Calculated work function, density of states near the Fermi level, maximum atomic spin moment and mean nearest-neighbour distance, films that contain platinum

The table lists work function, density of states near the Fermi level, maximum atomic spin moment and mean nearest-neighbour distance for 8 films that contain platinum. I calculated all values with PBEsol in Quantum ESPRESSO 7.5.

| crystal | crystal structure | film | work function (eV) | DOS within 0.2 eV of the Fermi level (states/eV per atom) | max. spin moment of an atom (μB) | mean nearest-neighbour distance (Å) |
|---|---|---|---|---|---|---|
| AlCoPt(100) | I4mm | 5.5 Å | 4.6 | 0.89 | 1.73 | 2.39 |
| Fe2PdPt(110) | Pmmm | 6.5 Å | 5.0 | 0.85 | 3.07 | 2.60 |
| Fe2NiPt(110) | Pmmm | 8.5 Å | 5.1 | 0.87 | 2.89 | 2.47 |
| Co2PtIr(100) | I-4m2 | 7.3 Å | 5.2 | 1.50 | 1.89 | 2.50 |
| Co5Pt(001) | P2/m | 18.4 Å | 5.2 | 1.06 | 1.92 | 2.45 |
| Ni2Pt(110) | – | 7 Å, Pt at the surface | 5.4 | 1.71 | 0.77 | 2.45 |
| NiPt(110) | P4/mmm | 11.4 Å | 5.4 | 1.50 | 0.82 | 2.57 |
| VPt3(100) | I4/mmm | 3.8 Å | 5.5 | 1.27 | 0.51 | 2.52 |

- The maximum atomic spin moment is largest for Fe2PdPt(110), with 3.07 μB, and smallest for VPt3(100), with 0.51 μB.
- A larger work function tends to go with a smaller maximum atomic spin moment, though not in every case.
- Compare Fe2NiPt(110) and AlCoPt(100). The work function of Fe2NiPt(110) is larger (5.1 eV against 4.6 eV), but its maximum atomic spin moment, 2.89 μB, is larger than that of AlCoPt(100), 1.73 μB.